Computed Fermi velocities for crystals of the Cu3Au type

For 9 crystals of the Cu3Au type, the Fermi velocities were calculated with PBE using FLEUR MaX-R8.1 and are given below. All calculations start from structures relaxed with PBEsol. Only the chemical formula is needed for the mean atomic mass, so it is not a result of the calculations.

| crystal | mean Fermi velocity (×10⁵ m/s) | mean atomic mass (u) |
|---|---|---|
| AlCo3 | 1.6 | 51 |
| TiPd3 | 2.5 | 92 |
| NbCo3 | 2.8 | 67 |
| CuPt3 | 4.1 | 162 |
| NbCd3 | 4.8 | 108 |
| Ru3Mo | 5.1 | 100 |
| NbRh3 | 5.4 | 100 |
| Zn3W | 5.9 | 95 |
| NbIr3 | 6.2 | 167 |

In this set, AlCo3 has the lowest Fermi velocity, 1.6 ×10⁵ m/s, and NbIr3 the highest, 6.2 ×10⁵ m/s. As a tendency, the Fermi velocity is higher for the crystals with a higher mean atomic mass. The tendency fails for CuPt3 and Zn3W. Although CuPt3 has the higher mean atomic mass, 162 u against 95 u, its Fermi velocity of 4.1 ×10⁵ m/s is lower than the 5.9 ×10⁵ m/s of Zn3W. The series NbCo3 2.8 ×10⁵ m/s, NbRh3 5.4 ×10⁵ m/s, NbIr3 6.2 ×10⁵ m/s differs in one element only, taken down its group, and the Fermi velocity increases throughout.